The bulk modulus and elastic constant C11 of crystals that contain platinum

Calculations with VASP 6.6.1 at the r2SCAN+rVV10 level furnish the bulk modulus and elastic constant C11 of the 12 crystals that contain platinum collected in the following table. The column giving the mean atomic mass is derived from the formula, not from the calculations.

| crystal | bulk modulus (GPa) | mean atomic mass (u) | C11 (GPa) |
|---|---|---|---|
| MnPt3 (Cu3Au type) | 239 | 160.0 | 335.09 |
| InPt3 (Cu3Au type) | 229 | 175.0 | 299.64 |
| ScPt3 (Cu3Au type) | 227 | 157.5 | 331.41 |
| Nb3Pt (Pm-3n) | 222 | 118.4 | 413.04 |
| CdPt3 (Cu3Au type) | 221 | 174.4 | 273.14 |
| PtTeSe (P3m1) | 58 | 133.9 | 173.14 |
| PtTe2 (CdI2 type) | 56 | 150.1 | 163.93 |
| PtS2 (P6_3mc) | 51 | 86.4 | 188.49 |
| PtS2 (CdI2 type) | 50 | 86.4 | 211.65 |
| PtSe2 (CdI2 type) | 43 | 117.7 | 178.56 |
| PtSnS4 (P3m1) | 43 | 73.7 | 166.21 |
| PtSnSe2S2 (P3m1) | 41 | 89.3 | 153.24 |

Taken as a whole, the table shows the elastic constant C11 increasing with the bulk modulus, albeit not in every case. The tendency does not hold for PtTeSe and PtS2 (CdI2 type). Although the bulk modulus of PtTeSe is higher (58 GPa as against 50 GPa), its elastic constant C11 of 173.14 GPa is lower than the 211.65 GPa of PtS2 (CdI2 type). A similar departure is seen for PtTe2 relative to PtSe2: with a bulk modulus of 56 GPa against 43 GPa, PtTe2 has the higher value, and yet its elastic constant C11 is lower, 163.93 GPa compared with 178.56 GPa for PtSe2. Consider Nb3Pt and CdPt3. Their bulk moduli are nearly equal, 222 GPa against 221 GPa, whereas their elastic constants C11, 413.04 GPa against 273.14 GPa, are not.